Table of density, minimum direct gap and mean nearest-neighbour distance for 11 crystals that contain tellurium. The calculations were done in the unnamed code with r2SCAN+D3(BJ)-ATM+SOC. Calculations of this kind don't show whether all of these crystals can be made, and some exist only on paper.

| crystal | structure | density (g/cm³) | minimum direct gap (eV) | mean nearest-neighbour distance (Å) |
|---|---|---|---|---|
| HgZnTe2 | R3m | 6.91 | 0.178 | 2.686 |
| In4Te2SeS | P3m1 | 5.35 | 0.306 | 2.711 |
| Ga4Te2SeS | P3m1 | 4.98 | 0.357 | 2.481 |
| MgHgTe2 | R3m | 5.87 | 0.420 | 2.796 |
| MoTeS | P6_3mc | 6.60 | 1.368 | 2.521 |
| Zn5CdTe6 | P31m | 5.71 | 1.434 | 2.648 |
| Al4Te2SeS | P3m1 | 3.60 | 1.540 | 2.517 |
| ZnTe | zinc blende | 5.68 | 1.586 | 2.636 |
| Be5CdTe6 | P31m | 5.31 | 2.459 | 2.465 |
| TeH4CN2 | Pnma | 2.60 | 2.886 | 1.191 |
| Li2ZrTeO6 | R3 | 5.14 | 4.140 | 1.944 |

In most cases the crystal with the larger mean nearest-neighbour distance has the smaller minimum direct gap. Compare Zn5CdTe6 with Ga4Te2SeS: mean nearest-neighbour distance is 2.648 Å and 2.481 Å, minimum direct gap is 1.434 eV and 0.357 eV. So Zn5CdTe6 has the larger mean nearest-neighbour distance but the larger minimum direct gap. MgHgTe2 and HgZnTe2 are another exception: MgHgTe2 has the larger mean nearest-neighbour distance (2.796 Å against 2.686 Å), yet its minimum direct gap is larger than that of HgZnTe2 (0.420 eV against 0.178 eV). The mean nearest-neighbour distance runs from 1.191 Å for TeH4CN2 up to 2.796 Å for MgHgTe2.